Crystals of three elements: densities of states near the Fermi level

The table lists the densities of states near the Fermi level of 6 crystals of three elements, calculated with r2SCAN in VASP 6.6.1. All crystal structures used here come from an earlier relaxation with PBE. The mean atomic mass is not a calculated result but follows from the formula.

```json
[
  {"crystal": "NiAuSi4", "structure": "P4/mmm", "DOS within 0.2 eV of the Fermi level (states/eV per atom)": 0.35, "mean atomic mass (u)": 61.3},
  {"crystal": "ScAuC2", "structure": "P4/nmm", "DOS within 0.2 eV of the Fermi level (states/eV per atom)": 0.33, "mean atomic mass (u)": 66.5},
  {"crystal": "YB2C2", "structure": "P4/mbm", "DOS within 0.2 eV of the Fermi level (states/eV per atom)": 0.17, "mean atomic mass (u)": 26.9},
  {"crystal": "SrHfAs6", "structure": "Cm", "DOS within 0.2 eV of the Fermi level (states/eV per atom)": 0.36, "mean atomic mass (u)": 89.5},
  {"crystal": "Si3Ge4C", "structure": "P3m1", "DOS within 0.2 eV of the Fermi level (states/eV per atom)": 0.06, "mean atomic mass (u)": 48.3},
  {"crystal": "Fe4Co3Pt", "structure": "Cmmm", "DOS within 0.2 eV of the Fermi level (states/eV per atom)": 0.71, "mean atomic mass (u)": 74.4}
]
```

In this set, the density of states near the Fermi level is highest for Fe4Co3Pt (0.71 states/eV per atom) and lowest for Si3Ge4C (0.06 states/eV per atom). Crystals with a higher density of states near the Fermi level tend to have a higher mean atomic mass as well. Compare NiAuSi4 and ScAuC2: NiAuSi4 has the higher density of states near the Fermi level, 0.35 states/eV per atom against 0.33 states/eV per atom, yet its mean atomic mass of 61.3 u is lower than the 66.5 u found for ScAuC2. Averaged over the 3 entries that contain carbon, the density of states near the Fermi level is 0.19 states/eV per atom. For the rest it is 0.47 states/eV per atom.